Here we have 7 crystals of space group P-6m2, and for each one the volume per atom, net spin moment per atom and formation energy were calculated with PBE, using VASP 6.6.1.

| crystal | volume per atom (Å³) | net moment per atom (μB) | formation energy (eV/atom) |
|---|---|---|---|
| CrFeC2 | 9.6 | 0.5 | 0.248 |
| Mn3Al3Ir2 | 15.3 | 1.2 | -0.377 |
| SrCo6As4 | 13.8 | 0.0 | -0.315 |
| Ag4PtIr3 | 16.1 | 0.1 | 0.277 |
| Mn2CoCuGe2 | 12.9 | 1.0 | -0.076 |
| Ti3AlNi12 | 11.6 | 0.0 | -0.474 |
| VCo3Rh3As4 | 14.1 | 0.4 | -0.276 |

Knowing the formation energy of a crystal here doesn't tell you much about its net spin moment per atom, since the two aren't related in any obvious way. Ag4PtIr3 comes out with the highest formation energy in the table, 0.277 eV/atom, while Ti3AlNi12 has the lowest, -0.474 eV/atom.